## Lattice parameter a, bulk modulus and Poisson's ratio for crystals of space group I-42m that contain arsenic: calculated values

For 8 crystals of space group I-42m that contain arsenic, we calculated lattice parameter a, bulk modulus and Poisson's ratio with PET-OMat-S as implemented in UPET 0.3.1, and the results are collected below.

| crystal | a (Å) | bulk modulus (GPa) | Poisson's ratio |
|---|---|---|---|
| In2CdSiAs4 | 6.0872 | 53 | 0.28 |
| In2CdSnAs4 | 6.2103 | 46 | 0.29 |
| Ga2CdSiAs4 | 5.8628 | 58 | 0.26 |
| BeAl2SiAs4 | 5.5477 | 70 | 0.23 |
| In4SbAsP2 | 6.1768 | 48 | 0.28 |
| B4AsP3 | 4.6146 | 142 | 0.13 |
| In4As3P | 6.1330 | 50 | 0.27 |
| Na4Zn3HgAs4 | 6.0482 | 36 | 0.30 |

The lattice parameter a runs from 4.6146 Å for B4AsP3 up to 6.2103 Å for In2CdSnAs4. The lattice parameter a and the bulk modulus tend to move in opposite directions: where the lattice parameter a is larger, the bulk modulus is mostly lower.

Look at In4SbAsP2 and Na4Zn3HgAs4 to see that the rule is not strict: In4SbAsP2 has a larger lattice parameter a (6.1768 Å against 6.0482 Å), but a higher bulk modulus (48 GPa against 36 GPa). Averaged over the 4 crystals that contain indium, the lattice parameter a is 6.1518 Å, compared with 5.5183 Å for the rest.